Minimum direct gaps for a set of crystals that contain selenium

The table below gives the calculated minimum direct gaps of 14 crystals that contain selenium, obtained with HSE06@PBE in GPAW. The crystal structures had been relaxed beforehand with rev-vdW-DF2. The mean atomic mass is not a calculated result but follows from the formula.

```
crystal            mean atomic mass (u)  minimum direct gap (eV)
Al2SeS (R3m)                       41.2                     3.17
Ge6Sn2Se5S3 (Pm)                   72.8                     1.36
GeSe (R3m)                         75.8                     0.58
GeSe2 (Fdd2)                       76.9                     2.26
Mo2TeSeS2 (P3m1)                   77.1                     1.49
Sn4Se5S3 (Cm)                      80.5                     1.39
Ge3PbSe2S2 (Imm2)                  80.9                     0.60
Sn4TeSeS2 (Pm)                     93.2                     0.99
PtSnSe3S (Pm)                      97.1                     0.92
WMo3Te2Se6 (P3m1)                 100.1                     1.60
Ge2Sb4Te5Se3 (Cm)                 107.7                     0.54
BiSeCl (P6_3mc)                   107.8                     1.85
SnPbSe2 (R3m)                     121.0                     1.33
W3MoTe4Se4 (Pm)                   122.8                     1.37
```

At the top end, Al2SeS reaches a minimum direct gap of 3.17 eV, and at the bottom end Ge2Sb4Te5Se3 has 0.54 eV. We see no obvious link between mean atomic mass and minimum direct gap in this set.